Computed basal-plane Drude plasma energy and elastic constant C44 of crystals of three elements

For 11 crystals of three elements, the basal-plane Drude plasma energy and elastic constant C44 were computed with VASP 6.6.1 using PBE. The values are collected in the table below.

| crystal | structure | basal-plane Drude plasma energy (eV) | C44 (GPa) |
|---|---|---|---|
| HfTi2N3 | P-3m1 | 6.5 | 191.01 |
| HfMoN2 | P-6m2 | 4.2 | 175.01 |
| HfTi2C3 | I4/mmm | 2.9 | 161.84 |
| Zr2CN | P4/mmm | 5.9 | 160.06 |
| HfTiN2 | P4/mmm | 7.8 | 137.53 |
| NbAlRu2 | P4/mmm | 4.3 | 99.47 |
| TiAlN2 | P-4m2 | 4.2 | 97.90 |
| AlNiCu | P3m1 | 5.3 | 51.13 |
| Al3NiCu2 | P-3m1 | 6.7 | 47.56 |
| BaZn2B2 | I4/mmm | 5.5 | 43.56 |
| CaCuO2 | P4/mmm | 5.1 | 32.46 |

Within this set, HfTiN2 shows the highest basal-plane Drude plasma energy and HfTi2C3 the lowest. No clear relation between elastic constant C44 and basal-plane Drude plasma energy emerges from this table.